The table below lists the elastic constant C13, elastic constant C33 and density of 8 elemental crystals, all of which were calculated with GFN1-xTB in tblite 0.8.0.

| crystal | structure | C13 (GPa) | C33 (GPa) | density (g/cm³) |
|---|---|---|---|---|
| Pd | hcp | 125.8 | 195.7 | 11.134 |
| Ag | hcp | 88.4 | 160.4 | 9.472 |
| Ge | P4_32_12 | 32.5 | 78.0 | 5.391 |
| Pd | P6_3/mmc | 137.0 | 177.1 | 11.128 |
| Ru | hcp | 105.1 | 462.9 | 11.941 |
| C | I4/mmm | 168.9 | 1238.9 | 3.405 |
| Ti | hcp | 106.1 | 227.6 | 4.344 |
| Rh | hcp | 163.3 | 239.3 | 11.884 |

The highest elastic constant C13 in the table belongs to C (168.9 GPa), and the lowest to Ge (32.5 GPa). As the elastic constant C33 becomes higher, the elastic constant C13 generally becomes higher as well, though a few crystals may depart from this pattern. This tendency does not hold everywhere. Ru has a higher elastic constant C33 than Pd (P6_3/mmc) (462.9 GPa against 177.1 GPa), yet its elastic constant C13 of 105.1 GPa is lower than the 137.0 GPa of Pd (P6_3/mmc).